Each row is one of 10 crystals of space group I4_1/amd. The columns give density, band gap and mean nearest-neighbour distance. Every value was calculated with HSE06, using VASP.

```
crystal  density (g/cm³)  band gap (eV)  mean nearest-neighbour distance (Å)
HfSiSe4              6.0          1.587                                2.343
MgHfN2               8.7          1.805                                2.184
LaVO4                4.6          4.651                                1.832
ScVO4                3.8          4.232                                1.768
HfSiO4               7.0          7.240                                1.703
ZrSiS4               3.3          2.509                                2.200
BiVO4                6.3          3.858                                1.820
YVO4                 4.3          4.557                                1.800
HfSiS4               4.5          2.678                                2.198
CaCu2O2              4.9          2.849                                1.936
```

- Sorting by band gap roughly reverses the order by mean nearest-neighbour distance. The crystals with a larger band gap mostly show a smaller mean nearest-neighbour distance.
- LaVO4 and ScVO4 form an exception. LaVO4 has a larger band gap (4.651 eV against 4.232 eV). Its mean nearest-neighbour distance is larger all the same (1.832 Å against 1.768 Å).
- The 6 crystals that contain oxygen have a mean band gap of 4.564 eV. The others average 2.145 eV.